Crystals of space group P3m1 that contain nitrogen and their calculated density of states near the Fermi level and lattice parameter a

I ran PBE calculations in CP2K 2026.2 for 6 crystals of space group P3m1 that contain nitrogen, and the table gives the resulting density of states near the Fermi level and lattice parameter a. Note that the mean atomic mass column comes from the chemical formula, not from the calculations.

| crystal | DOS within 0.2 eV of the Fermi level (states/eV per atom) | a (Å) | mean atomic mass (u) |
|---|---|---|---|
| ZrHfNbN3 | 0.4 | 3.196 | 67.44 |
| Nb2WCN2 | 0.2 | 2.944 | 68.28 |
| V2WCN2 | 0.2 | 2.817 | 54.29 |
| TiZnSbN | 0.6 | 3.336 | 62.25 |
| ZrPbBiN | 0.4 | 3.555 | 130.35 |
| Ta2WCN2 | 0.1 | 2.934 | 97.63 |

Of the crystals listed, ZrPbBiN has the largest lattice parameter a, at 3.555 Å, while V2WCN2 has the smallest, at 2.817 Å. There is a general tendency for the density of states near the Fermi level to be higher in crystals whose lattice parameter a is larger, with some departures. An exception is ZrPbBiN: its lattice parameter a (3.555 Å) is larger than that of TiZnSbN (3.336 Å), yet its density of states near the Fermi level (0.4 states/eV per atom) is lower than that of TiZnSbN (0.6 states/eV per atom). A mean lattice parameter a of 2.898 Å is found for the 3 crystals that contain carbon, compared with 3.362 Å for the remainder.

Calculations of this kind do not establish whether all of these crystals can actually be made, and some of them exist only on paper.